Calculated band gap and density for crystals of three elements

Here we compare band gap and density for 12 crystals of three elements. The values come from calculations with PBEsol+U, run in VASP 6.6.1.

```
crystal          structure  band gap (eV)  density (g/cm³)
CsMgF3    cubic perovskite          6.880            4.892
TiSnO4              I4_1md          2.116            5.542
MoTeO6              P4/mmm          0.000            4.897
CuGeO2              P4/nmm          0.000            5.031
Cr2CdSe4            spinel          0.287            5.605
TiGeO4                Cmmm          1.485            5.006
Zn5PbS6               P3m1          0.546            4.953
VRuO4                 Cmmm          0.000            5.975
Mg5ZnO6               C2/m          3.970            4.214
Mg2GeO4              I-42d          3.255            3.638
ScNiP         half-Heusler          0.304            5.178
LaVO3     cubic perovskite          0.000            6.971
```

As a rule, a higher density goes with a smaller band gap. Some crystals may not follow it. Take TiSnO4 and MoTeO6. TiSnO4 has the higher density, 5.542 g/cm³ against 4.897 g/cm³. But its band gap is larger, 2.116 eV against 0.000 eV.